**Data set: formation energies of crystals of space group Amm2**

We calculate the formation energies of 7 crystals of space group Amm2 with r2SCAN, running GPAW, and collect the results in this table. The formula alone fixes the mean atomic mass, so this column is not a calculated result.

<table>
<tr><th>crystal</th><th>mean atomic mass (u)</th><th>formation energy (eV/atom)</th></tr>
<tr><td>CdSnSb2</td><td>119</td><td>-0.0379</td></tr>
<tr><td>PtWMo2</td><td>143</td><td>-0.0412</td></tr>
<tr><td>Ga2In6Te7S</td><td>110</td><td>-0.3886</td></tr>
<tr><td>Al3GaSbAs3</td><td>62</td><td>-0.4652</td></tr>
<tr><td>Y2AlIn3N6</td><td>53</td><td>-0.7232</td></tr>
<tr><td>Nb2CN</td><td>53</td><td>-0.8368</td></tr>
<tr><td>Ta3CN2</td><td>97</td><td>-1.0428</td></tr>
</table>

Crystals with a higher mean atomic mass mostly have a higher formation energy as well. Compare Ta3CN2 with Y2AlIn3N6: Ta3CN2 has a higher mean atomic mass (97 u against 53 u), and still its formation energy is lower (-1.0428 eV/atom against -0.7232 eV/atom). The formation energy ranges from -1.0428 eV/atom for Ta3CN2 to -0.0379 eV/atom for CdSnSb2.